# Crystals that contain lead: computed formation energy and volume per atom

Here are 9 crystals that contain lead. For each one we give the formation energy and volume per atom, calculated with PBEsol in VASP.

| crystal | formation energy (eV/atom) | volume per atom (Å³) |
|---|---|---|
| Si5Pb (C2/m) | 0.1913 | 22.72 |
| La6AlPb (P4/mmm) | -0.3069 | 30.12 |
| YPb2 (Cmce) | -0.3470 | 28.18 |
| Pb8Te7S (Pmmm) | -0.3780 | 32.45 |
| PbS (P6_3mc) | -0.4890 | 26.20 |
| SnPb3S4 (P4/mmm) | -0.5214 | 25.19 |
| ZrCu2PbS4 (Pm) | -0.7867 | 19.37 |
| AgPbBO4 (I-4) | -1.2179 | 13.74 |
| HfSnPb2O6 (Amm2) | -2.0805 | 13.86 |

The formation energy spans a range from -2.0805 eV/atom for HfSnPb2O6 to 0.1913 eV/atom for Si5Pb. In most cases a higher formation energy goes with a larger volume per atom. The tendency does not always hold. For Si5Pb the formation energy is 0.1913 eV/atom, for Pb8Te7S it is -0.3780 eV/atom. The volume per atom of Si5Pb is 22.72 Å³, which is smaller than the 32.45 Å³ of Pb8Te7S.